The defect formation energy, maximum gap near the Fermi level and outward shift of the neighbours of oxygen vacancies

Here are 12 oxygen vacancies with their defect formation energy, maximum gap near the Fermi level and outward shift of the neighbours. None of these numbers were measured. They come from PBE calculations run in the unnamed plane-wave code.

| crystal | crystal structure | defect | defect formation energy (eV) | max. gap near the Fermi level (eV) | mean outward shift of neighbours (Å) |
|---|---|---|---|---|---|
| Be2Al3GaO8 | Pm | O vacancy (site 6 of 8), cell of 41 atoms | 6.6 | 3.3 | -0.079 |
| Li4SiO4 | P-1 | O vacancy (site 2 of 4), cell of 53 atoms | 6.0 | 3.2 | -0.138 |
| Si3GeO8 | P2/m | O vacancy (site 2 of 4), cell of 47 atoms | 4.0 | 3.0 | -0.021 |
| Ba2LaTaO6 | R-3 | O vacancy, cell of 29 atoms | 6.3 | 2.7 | 0.030 |
| TaNbP2O10 | P4mm | O vacancy (site 3 of 4), cell of 27 atoms | 6.7 | 2.6 | 0.231 |
| Al3GaO6 | Cm | O vacancy (site 5 of 6), cell of 39 atoms | 6.4 | 2.3 | -0.040 |
| SnSiO4 | P-42_1m | O vacancy (next to 2 Si and 1 Sn), cell of 23 atoms | 3.8 | 1.7 | -0.018 |
| MgZnO2 | P3m1 | O vacancy (next to 3 Mg and 1 Zn), cell of 35 atoms | 5.2 | 1.7 | -0.056 |
| LaCuO2 | R-3m | O vacancy, cell of 31 atoms | 5.1 | 1.4 | -0.267 |
| TaCuO3 | Cmcm | O vacancy (2-fold site), cell of 29 atoms | 5.3 | 1.3 | 0.125 |
| ZnRh2O4 | spinel | O vacancy, cell of 55 atoms | 2.7 | 0.7 | -0.151 |
| Zn3CdO4 | Cm | O vacancy (site 8 of 8), cell of 31 atoms | 3.1 | 0.7 | -0.157 |

On average, the maximum gap near the Fermi level is 1.0 eV for the 3 crystals that contain zinc, and 2.4 eV for the others. Sort the crystals by defect formation energy, and the maximum gap near the Fermi level mostly climbs along with it. Not every crystal fits. The O vacancy in TaNbP2O10 has a higher defect formation energy than the O vacancy in Li4SiO4, 6.7 eV against 6.0 eV. Yet its maximum gap near the Fermi level is smaller, 2.6 eV against 3.2 eV. Each defect is neutral. Its energy is given for atoms exchanged with the pure elements.